## Table of distance to the site's neighbours and change in volume per atom for point defects in crystals that contain palladium

For 7 point defects in crystals that contain palladium, the table gives the distance to the site's neighbours and change in volume per atom as calculated with PET-OMat-S in UPET.

| crystal | crystal structure | defect | mean distance to neighbours (Å) | change in volume (%) |
|---|---|---|---|---|
| Zr2InPd2Sb | I-42d | Ir-doped, cell of 24 atoms | 2.75 | 0.028 |
| Li2PdO2 | Immm | 4.17% N | 2.04 | 0.311 |
| Ti2Pd3Si2 | R3m | 25% Ge | 2.88 | 0.762 |
| CuPd2Sn | P4/mmm | 12.5% Pb | 2.86 | 0.769 |
| FeCoNiPd | Pmmm | 25% Au | 2.69 | 3.974 |
| NiPd5 | P-3m1 | Au-doped, cell of 24 atoms | 2.80 | 0.775 |
| Fe3Pd3Pt2 | P-4m2 | 25% Zn | 2.70 | -6.494 |

No evident pattern links the distance to the site's neighbours to the change in volume per atom among these crystals. At the extremes of change in volume per atom stand FeCoNiPd with 25% Au with 3.974 % and Fe3Pd3Pt2 with 25% Zn with -6.494 %.